The 8 crystals that contain gallium in the table below are compared by their minimum direct gaps, which were computed with VASP at the M06-2X level. The geometries were not relaxed as part of these calculations, but had been relaxed beforehand with r2SCAN. It should be said that the mean atomic mass does not come from the calculations but simply from the formula of each crystal.

```
crystal,minimum direct gap (eV),mean atomic mass (u)
Al5GaN6 (P3m1),7.8,24.1
Al5GaP6 (P3m1),5.3,32.5
Al5GaAs6 (P3m1),4.7,54.5
Ga2CuAuS4 (I-4),4.7,66.0
AlGaInP3 (P3m1),4.6,50.7
Ca2GaCuTe4 (I-42m),4.1,90.5
AlGaTlP3 (P3m1),3.7,65.7
Al5GaSb6 (P3m1),3.6,77.9
```

Of all the crystals in the table, Al5GaN6 has the largest minimum direct gap at 7.8 eV, while Al5GaSb6 has the smallest minimum direct gap at 3.6 eV. The mean atomic mass and the minimum direct gap appear to be inversely linked, since a higher mean atomic mass generally comes with a smaller minimum direct gap in this set. Ga2CuAuS4 does not follow this trend, however: its mean atomic mass is higher than that of AlGaInP3 (66.0 u against 50.7 u), yet its minimum direct gap, 4.7 eV, is larger than the 4.6 eV of AlGaInP3. When only one element is changed down a group, as in Al5GaN6 7.8 eV, Al5GaP6 5.3 eV, Al5GaAs6 4.7 eV, Al5GaSb6 3.6 eV, the minimum direct gap goes down at every step.